Quantum ESPRESSO was used with PBEsol to calculate ionisation energy, electron affinity, band gap and surface energy. The calculations cover 10 films that contain lithium. The table below gives the results.

| crystal | crystal structure | film | ionisation energy (eV) | electron affinity (eV) | band gap (eV) | surface energy (J/m²) |
|---|---|---|---|---|---|---|
| Li2ZrF6(10-10) | P-31m | 17.2 Å | 8.8 | 2.0 | 6.79 | 0.3 |
| Li2TiF6(001) | P4_2/mnm | 8.9 Å | 8.4 | 3.6 | 4.75 | 0.2 |
| LiCl(001) | rock salt | 10.3 Å | 7.1 | 1.2 | 5.92 | 0.2 |
| LiLa2TaO6(010) | P2_1/c | 11.5 Å | 5.6 | 2.1 | 3.53 | 1.1 |
| Li2HCl(10-10) | R-3m | 4.8 Å | 5.6 | 2.1 | 3.47 | 0.4 |
| Li2S(110) | antifluorite | 12.0 Å | 5.4 | 1.9 | 3.47 | 0.6 |
| LiNbS2(10-10) | P6_3/mmc | 5.8 Å | 4.7 | 4.5 | 0.15 | 1.5 |
| Li2O(311) | antifluorite | 13.8 Å | 4.2 | 1.5 | 2.75 | 1.5 |
| Li4WO4(101) | I4/m | 5.8 Å | 3.6 | 2.3 | 1.36 | 0.5 |
| Li2SnN2(10-11) | P-3m1 | 5.0 Å | 3.1 | 2.0 | 1.10 | 1.0 |

Of all crystals in the table, Li2ZrF6(10-10) has the largest band gap, with 6.79 eV. LiNbS2(10-10) has the smallest, with 0.15 eV. Sorting by band gap gives a rough picture of the ionisation energy. Crystals with a larger band gap mostly also have a higher ionisation energy. Compare Li4WO4(101) with LiNbS2(10-10). The band gap is 1.36 eV for Li4WO4(101) and 0.15 eV for LiNbS2(10-10), so it is larger for Li4WO4(101). The ionisation energy is 3.6 eV for Li4WO4(101) and 4.7 eV for LiNbS2(10-10), which is lower for Li4WO4(101).